**Computed values of formation energy and mean nearest-neighbour distance for crystals of space group C2/m**

I used CP2K with PBE to calculate the formation energy and mean nearest-neighbour distance for 17 crystals of space group C2/m. The table gives the values I obtained. Calculations like these do not show whether all of these crystals can actually be made, and some of them exist only on paper.

```
crystal     formation energy (eV/atom)  mean nearest-neighbour distance (Å)
Ti2VCN2                          -1.31                                 2.08
La2Ta2O9                         -2.86                                 2.02
Ge3Sn2Se5                        -0.29                                 2.83
TaW4                             -0.07                                 2.75
ScAlN2                           -1.52                                 2.11
Ti2CN                            -1.39                                 2.13
Y2Si2O7                          -3.21                                 1.76
Ta3WC4                           -0.50                                 2.18
K4AgAuBi2                        -0.37                                 3.24
Hf4Al6AgAu                       -0.46                                 2.79
Sc3InN4                          -1.39                                 2.24
YGaInN3                          -0.42                                 2.21
Ti3V3C2N4                        -1.22                                 2.04
Sc3In2N5                         -1.04                                 2.25
Al3Ir                            -0.46                                 2.62
Ta2Nb5P7                         -0.65                                 2.49
Co3RuSi8                         -0.33                                 2.33
```

There is a rough trend in the table. The crystals with a higher formation energy usually also have a larger mean nearest-neighbour distance. I noticed at least one case that does not fit. With -0.42 eV/atom, the formation energy of YGaInN3 is higher than the -0.65 eV/atom of Ta2Nb5P7, but the mean nearest-neighbour distance of YGaInN3 is smaller, at 2.21 Å against 2.49 Å. Of all the crystals in the table, K4AgAuBi2 has the largest mean nearest-neighbour distance (3.24 Å) and Y2Si2O7 the smallest (1.76 Å).